With rev-vdW-DF2 in CP2K, the formation energies were calculated for 9 crystals that contain boron, and the table collects the results. The column of mean atomic mass is derived from the formula rather than calculated.

```
crystal         mean atomic mass (u)  formation energy (eV/atom)
InBN2 (Pmmn)                      38                       −0.08
B3AsN2 (Imm2)                     23                       −0.33
B2SbN (C2/m)                      39                        0.11
YAlBN3 (P3m1)                     28                       −0.67
BSbN2 (P-6m2)                     40                        1.20
AlInBN3 (P3m1)                    32                       −0.10
ScB2 (P6/mmm)                     22                       −0.90
TaV2B6 (R-3m)                     39                       −0.72
BAs (P6_3/mmc)                    43                        0.45
```

Of the crystals listed, BSbN2 has the highest formation energy, at 1.20 eV/atom, and ScB2 the lowest formation energy, at −0.90 eV/atom. As a tendency, crystals whose mean atomic mass is higher also have a higher formation energy. An exception is TaV2B6: its mean atomic mass is higher than that of AlInBN3 (39 u against 32 u), yet its formation energy is lower (−0.72 eV/atom against −0.10 eV/atom).